9 films that contain titanium listed. Their net spin moment per atom and density of states near the Fermi level were calculated with LDA, run in CP2K. Before these runs, all structures were relaxed with PBE.

```
crystal,crystal structure,film,net moment per atom (μB),DOS within 0.2 eV of the Fermi level (states/eV per atom)
Ti2CrN3(10-10),P-3m1,10.4 Å,0.000,0.90
TiCo2Sn(110),Heusler,6.5 Å,0.015,0.70
Ti3Se2O4(001),–,"9 Å, Se at the surface",0.089,0.46
Ti4AlGaSi2(010),–,"10 Å, Al at the surface",0.120,1.03
Ti4GaCdSi2(010),–,"10 Å, Cd at the surface",0.132,0.98
Ti4GaSi2Ge(010),–,"10 Å, Ge at the surface",0.132,0.90
TiVGe4(110),F222,8.6 Å,0.152,0.66
TiVO4(100),Cmmm,6.5 Å,0.166,0.24
Ti3Se2S(001),–,"9 Å, S at the surface",0.250,1.15
```

Net spin moment per atom runs from 0.000 μB for Ti2CrN3(10-10) up to 0.250 μB for Ti3Se2S(001). In this table, net spin moment per atom does not track density of states near the Fermi level in any visible way.